Computed minimum direct gap and formation energy across crystals that contain niobium

Using VASP 6.6.1 with SCAN, we obtained the minimum direct gap and formation energy of 8 crystals that contain niobium, listed below. The mean atomic mass is set by the formula, not by the calculations.

| crystal | minimum direct gap (eV) | mean atomic mass (u) | formation energy (eV/atom) |
|---|---|---|---|
| LuNbO4 (Cmmm) | 2.795 | 55.31 | −3.36 |
| KLiTaNbO6 (R3) | 3.250 | 41.59 | −2.79 |
| KNbO3 (Amm2) | 3.063 | 36.00 | −2.73 |
| KNbO3 (P4mm) | 2.713 | 36.00 | −2.73 |
| KNaNb2O6 (Pmm2) | 2.493 | 34.39 | −2.69 |
| Nb2MoO8 (Cmm2) | 2.055 | 37.25 | −2.52 |
| BaNbAsO6 (P312) | 2.464 | 44.57 | −2.46 |
| LiTaNbAgO6 (R3) | 2.516 | 48.47 | −2.46 |

The formation energy and the minimum direct gap broadly move in opposite directions: where the formation energy is higher, the minimum direct gap is mostly smaller. LiTaNbAgO6 and Nb2MoO8 go against this trend: LiTaNbAgO6 has the higher formation energy of the two (−2.46 eV/atom against −2.52 eV/atom), yet its minimum direct gap is larger (2.516 eV against 2.055 eV). The minimum direct gap is largest for KLiTaNbO6 (3.250 eV) and smallest for Nb2MoO8 (2.055 eV).